### Elastic constant C44 and mean nearest-neighbour distance across crystals with the zinc-blende structure

Table of elastic constant C44 and mean nearest-neighbour distance for 9 crystals with the zinc-blende structure. The calculations were done in Quantum ESPRESSO with PBE. Mean atomic mass is worked out from the formula, not computed in the runs.

```
crystal  mean atomic mass (u)  C44 (GPa)  mean nearest-neighbour distance (Å)
HgSe                    139.8       21.0                                 2.71
GeSn                     95.7       35.2                                 2.69
CdSe                     95.7       21.6                                 2.67
GaAs                     72.3       51.2                                 2.49
BSb                      66.3      101.3                                 2.28
TaC                      96.5       86.4                                 2.09
BAs                      42.9      144.3                                 2.09
MgO                      20.2       80.5                                 2.00
AlN                      20.5      180.3                                 1.91
```

There is a general tendency for a larger mean nearest-neighbour distance to come with a lower elastic constant C44. Not every pair follows it. For BSb the mean nearest-neighbour distance is 2.28 Å and for MgO it is 2.00 Å, but the elastic constant C44 of BSb (101.3 GPa) is higher than that of MgO (80.5 GPa). AlN comes out with the highest elastic constant C44, 180.3 GPa. The lowest elastic constant C44 belongs to HgSe, at 21.0 GPa.